For 14 point defects in crystals that contain iron, the table gives the maximum atomic spin moment, change in volume per atom, density of states near the Fermi level and distance to the site's neighbours as calculated with PBEsol in the unnamed code.

```
crystal     crystal structure                      defect  max. spin moment of an atom (μB)  change in volume (%)  DOS within 0.4 eV of the Fermi level (states/eV per atom)  mean distance to neighbours (Å)
FePt3                  P4/mmm  Ag-doped, cell of 32 atoms                             3.304                  0.33                                                       0.92                            2.746
AlGaFe3                  R-3m                      25% Cd                             1.988                  1.34                                                       0.83                            2.737
FePd3              Cu3Au type  Au-doped, cell of 32 atoms                             3.303                  0.56                                                       1.05                            2.733
Fe9CoPt2                 P2/m                    5.56% Mn                             3.060                  0.38                                                       0.83                            2.707
FeNi                     R-3m  Pd-doped, cell of 32 atoms                             2.507                  1.63                                                       1.07                            2.537
GaFe3                P6_3/mmc  Ni-doped, cell of 24 atoms                             2.268                  0.09                                                       0.81                            2.532
Fe2Co3Ge                P-3m1  Cr-doped, cell of 36 atoms                             2.807                  0.27                                                       0.90                            2.488
MnFeCo2Ni4               Pmm2                      25% Cu                             3.000                  0.63                                                       0.96                            2.488
Fe2Co3Ni3               P-4m2  Cu-doped, cell of 32 atoms                             2.684                  0.00                                                       0.97                            2.471
MnFeCoNi5              P4/mmm  Cr-doped, cell of 32 atoms                             3.113                 −0.41                                                       0.99                            2.460
Fe2B                   I4/mcm                    6.25% Mn                             1.696                 −0.34                                                       0.90                            2.447
AlFe                CsCl type  Ga-doped, cell of 32 atoms                             0.874                  0.07                                                       1.15                            2.440
AlFeCo2               Heusler  Mn-doped, cell of 32 atoms                             2.746                 −0.14                                                       0.50                            2.436
Fe                        bcc  Mn-doped, cell of 32 atoms                             2.293                 −0.01                                                       0.95                            2.405
```

The distance to the site's neighbours of Ag-doped FePt3, 2.746 Å, is the largest in the table, and that of Mn-doped Fe, 2.405 Å, is the smallest. The change in volume per atom and the distance to the site's neighbours tend to increase together across the table. The tendency does not hold for Pd-doped FeNi and Ag-doped FePt3: the change in volume per atom of Pd-doped FeNi is larger (1.63 % against 0.33 %), but its distance to the site's neighbours, 2.537 Å, is smaller than that of Ag-doped FePt3, 2.746 Å.